For 13 crystals that contain barium, the table gives the volume per atom and density of states near the Fermi level as r2SCAN calculations in VASP yield them. The mean atomic mass does not come from the calculations but follows directly from the formula.

```
crystal                    volume per atom (Å³)  DOS within 0.2 eV of the Fermi level (states/eV per atom)  mean atomic mass (u)
Ba2AlOsSe6 (Fm-3m)                       25.194                                                       1.00                  96.6
BaRh2Bi2 (I4/mmm)                        26.534                                                       0.95                 152.2
Ba3ZnO (Pm-3m)                           32.475                                                       0.94                  98.7
BaIrO3 (cubic perovskite)                13.181                                                       0.78                  75.5
BaSrCuP2 (Cmc2_1)                        27.218                                                       0.57                  70.1
BaN2 (C2/c)                              18.420                                                       0.48                  55.1
Ba2TaOsO6 (P4/mmm)                       13.487                                                       0.40                  74.2
BaInH3 (cubic perovskite)                15.980                                                       0.35                  51.0
BaTa2PbO6 (P4/mmm)                       13.556                                                       0.34                  80.2
Ba2ZrNbO6 (P4/mmm)                       14.325                                                       0.26                  55.5
BaCaNb2O6 (Fm-3m)                        13.296                                                       0.26                  45.9
BaSrTiNbO6 (Pmmm)                        12.951                                                       0.22                  46.2
Ba2RuSnO6 (P4/mmm)                       13.592                                                       0.19                  59.0
```

Ba2AlOsSe6 has the highest density of states near the Fermi level in the table, 1.00 states/eV per atom, and Ba2RuSnO6 the lowest, 0.19 states/eV per atom. Crystals with a higher mean atomic mass tend to have a higher density of states near the Fermi level as well. One exception involves BaTa2PbO6 and BaSrCuP2. Although BaTa2PbO6 has the higher mean atomic mass, with 80.2 u against 70.1 u, its density of states near the Fermi level of 0.34 states/eV per atom is lower than that of BaSrCuP2, 0.57 states/eV per atom. The comparison of Ba2RuSnO6 with BaInH3 gives a further counterexample. Here Ba2RuSnO6 has the higher mean atomic mass (59.0 u against 51.0 u), and its density of states near the Fermi level nonetheless is lower (0.19 states/eV per atom against 0.35 states/eV per atom). Averaged over the 3 crystals that contain niobium, the density of states near the Fermi level comes to 0.25 states/eV per atom, compared with 0.60 states/eV per atom for the rest.

These calculations leave open whether every crystal listed here can be made. Some exist only on paper.